## Mean nearest-neighbour distance and surface energy of films that contain carbon

The mean nearest-neighbour distance and surface energy tabulated here were calculated for 14 films that contain carbon. The calculations used MACE-MPA-0 and were run in MACE.

```
crystal         crystal structure    film  mean nearest-neighbour distance (Å)  surface energy (J/m²)
Tl2CO(11-20)                 P3m1   3.8 Å                                 2.19                  0.462
NbC(0001)                P6_3/mmc   4.4 Å                                 2.13                  2.020
Si2GeC(100)                Pmn2_1  11.7 Å                                 2.01                  0.770
Al2CS(11-20)                  R3m   3.4 Å                                 1.93                  0.824
Hf2Ta3C5(110)              I4/mmm   4.5 Å                                 2.16                  1.995
SiCO4(010)                     Cc   3.9 Å                                 1.44                  0.540
NbMnC2(10-10)            P6_3/mmc   4.9 Å                                 2.03                  1.559
SiGePbC(11-20)               P3m1   3.8 Å                                 2.05                  0.673
ZrTiC2(010)                  Pmmn   4.5 Å                                 2.12                  2.032
TaSiC2(10-10)              P6_3mc  11.1 Å                                 1.92                  1.413
NbCrC2(11-20)               P-6m2   5.8 Å                                 1.99                  2.140
ZrTaCN(11-20)                P3m1   7.9 Å                                 2.16                  2.553
AlInTeC(11-20)                R3m   5.3 Å                                 2.25                  0.560
Li2CN2(100)                I4/mmm   3.7 Å                                 1.54                  0.492
```

Of the crystals listed, AlInTeC(11-20) has the largest mean nearest-neighbour distance, at 2.25 Å, and SiCO4(010) the smallest mean nearest-neighbour distance, at 1.44 Å. No clear relationship between the mean nearest-neighbour distance and the surface energy emerges from this table. A near match in mean nearest-neighbour distance, 2.03 Å for NbMnC2(10-10) and 2.05 Å for SiGePbC(11-20), does not carry over to the surface energy, which is 1.559 J/m² and 0.673 J/m² respectively.